What follows is a table of lattice parameter a and Debye temperature for 7 crystals of space group Fd-3m, computed with PBE in VASP. Only the mean atomic mass is not a calculated value here. It is taken from the formula of each crystal.

| crystal | a (Å) | mean atomic mass (u) | elastic Debye temperature (K) |
|---|---|---|---|
| SnSe2 | 11.06 | 92.22 | 202 |
| SnS2 | 10.54 | 60.94 | 279 |
| Sn3N4 | 9.14 | 58.88 | 500 |
| V2Pb2O7 | 10.35 | 57.12 | 444 |
| AgSbO3 | 10.42 | 55.53 | 425 |
| CsSe2O6 | 9.96 | 42.98 | 545 |
| AgPO3 | 9.28 | 37.37 | 568 |

The lattice parameter a and the Debye temperature mostly move in opposite directions here, with a larger lattice parameter a usually meaning a lower Debye temperature. An example that does not fit is CsSe2O6, whose lattice parameter a of 9.96 Å is larger than the 9.14 Å of Sn3N4, while its Debye temperature, at 545 K, is higher than the 500 K of Sn3N4. AgPO3 has the highest Debye temperature in the table, at 568 K. The lowest Debye temperature belongs to SnSe2, at 202 K.